# Table: density of states near the Fermi level and formation energy for crystals of space group Pmm2

Below are the density of states near the Fermi level and formation energy of 11 crystals of space group Pmm2. None of these numbers comes from experiment. They were all calculated in VASP 6.6.1 at the PBE level.

```
crystal      DOS within 0.2 eV of the Fermi level (states/eV per atom)  formation energy (eV/atom)
NbGe2Sn                                                          0.395                      0.4038
Zr3Hf4Mn                                                         0.987                      0.0751
In3Cu4Sn                                                         0.332                      0.0275
YInSb2N4                                                         0.160                      0.0258
Ru5Mo3                                                           1.062                      0.0095
AlAg6Sn                                                          0.287                     -0.0336
Al4Co2WMo                                                        0.795                     -0.0999
Fe2Ni2PdPt3                                                      0.885                     -0.1626
Ta2SiC                                                           0.570                     -0.1747
YGaIn2Sb4                                                        0.475                     -0.1851
MgCuPBr                                                          0.297                     -0.4403
```

Look at the density of states near the Fermi level and formation energy columns side by side. No clear trend appears in this set. In this table, 3 crystals contain tin. Their mean formation energy is 0.1326 eV/atom. The remaining crystals average -0.1190 eV/atom.